# Crystals with the wurtzite structure and their calculated bulk modulus, elastic constant C11 and lattice parameter c

For this part of the work we calculated the bulk modulus, elastic constant C11 and lattice parameter c of 9 crystals with the wurtzite structure, using SevenNet-0 as implemented in SevenNet, and the results are collected in the table below.

| crystal | bulk modulus (GPa) | C11 (GPa) | c (Å) |
|---|---|---|---|
| CdSe | 44.39 | 62 | 7.183 |
| CdS | 51.82 | 70 | 6.863 |
| InP | 56.70 | 102 | 6.856 |
| AlAs | 67.40 | 115 | 6.666 |
| SiGe | 77.10 | 117 | 6.586 |
| CdO | 87.42 | 116 | 5.855 |
| InN | 113.83 | 187 | 5.804 |
| AlN | 193.91 | 343 | 5.015 |
| BeO | 207.59 | 404 | 4.398 |

- The ranking by lattice parameter c is the ranking by bulk modulus turned upside down.
- The bulk modulus ranges from 44.39 GPa for CdSe up to 207.59 GPa for BeO.
- Taking the mean bulk modulus separately, we obtain 61.21 GPa for the 3 crystals that contain cadmium and 119.42 GPa for all others.